This table gathers 8 crystals of space group P3m1 that contain selenium and gives the shear modulus, longitudinal speed of sound and elastic constant C11 of each, as Stillinger-Weber predicts them in LAMMPS.

```
crystal,shear modulus (GPa),longitudinal speed of sound (km/s),C11 (GPa)
Hg6Te3Se2S,16,2.93,71.04
Zn3Cd3Se2S4,37,4.93,122.52
Cd6Te3Se2S,25,3.77,82.28
Zn2CdHg3Se6,23,3.53,96.35
Zn6Te3Se2S,34,4.91,147.59
Cd6TeSe5,28,3.91,88.36
ZnHgSe2,23,3.57,100.12
Zn4Te2SeS,35,5.01,152.84
```

The longitudinal speed of sound ranges from 2.93 km/s for Hg6Te3Se2S up to 5.01 km/s for Zn4Te2SeS. Crystals with a higher shear modulus mostly have a higher longitudinal speed of sound as well. The trend does not hold for Zn3Cd3Se2S4 and Zn4Te2SeS. The shear modulus of Zn3Cd3Se2S4 (37 GPa) exceeds that of Zn4Te2SeS (35 GPa), while the longitudinal speed of sound of Zn3Cd3Se2S4 (4.93 km/s) is lower than the 5.01 km/s of Zn4Te2SeS. The series Zn6Te3Se2S 4.91 km/s, Cd6Te3Se2S 3.77 km/s, Hg6Te3Se2S 2.93 km/s changes a single element down its group, and the longitudinal speed of sound decreases throughout. The 3 crystals that contain mercury have a mean longitudinal speed of sound of 3.34 km/s, while the others average 4.51 km/s.